Below are the volume per atom, density and formation energy of 14 crystals that contain nitrogen. They were calculated, not measured. The method was AM05, and the program was SIESTA 5.4.2. Unlike the other columns, the mean atomic mass is fixed by the formula.

\begin{tabular}{lrrrrr}
\hline
crystal & structure & volume per atom (Å³) & density (g/cm³) & formation energy (eV/atom) & mean atomic mass (u) \\
\hline
Ti2NbN3 & Immm & 9.7 & 6.55 & -1.8396 & 38.44 \\
Sc2AlGaN4 & P-1 & 10.2 & 4.95 & -1.4329 & 30.33 \\
HfTiNbN3 & P3m1 & 10.5 & 9.56 & -1.7936 & 60.21 \\
Ta2NbCN2 & P-6m2 & 10.8 & 12.68 & -1.1179 & 82.47 \\
Zr4CN3 & Pm-3m & 12.1 & 7.21 & -1.8325 & 52.37 \\
Ta3VN2 & P3m1 & 12.5 & 13.78 & -1.0432 & 103.63 \\
Ga2InN3 & R3 & 12.9 & 6.37 & -0.4332 & 49.38 \\
Ta3MoN2 & P3m1 & 12.9 & 14.32 & -0.8520 & 111.14 \\
HfSiGe3SnN8 & Pm & 13.4 & 5.80 & -0.4233 & 46.80 \\
Hf2SiGe3N8 & Pm & 13.5 & 6.26 & -0.7363 & 51.07 \\
AlAsN2 & P3m1 & 13.8 & 3.91 & -0.3118 & 32.48 \\
GeSnN2 & I-42d & 14.5 & 6.30 & 0.2112 & 54.84 \\
GaCd3N & Pm-3m & 19.0 & 7.35 & 0.4199 & 84.19 \\
In4As2PN & P1 & 24.5 & 5.55 & -0.0811 & 81.76 \\
\hline
\end{tabular}

In most pairs of crystals, the one with the higher mean atomic mass also has the higher density. An exception appears with In4As2PN and Ti2NbN3. With 81.76 u, In4As2PN has the higher mean atomic mass, while Ti2NbN3 has 38.44 u. The density of In4As2PN, 5.55 g/cm³, is lower than the 6.55 g/cm³ of Ti2NbN3. In4As2PN is less dense than Ti2NbN3, although its atoms are heavier. The reason is the space per atom. Each atom of In4As2PN occupies 24.5 Å³. In Ti2NbN3 the value is 9.7 Å³.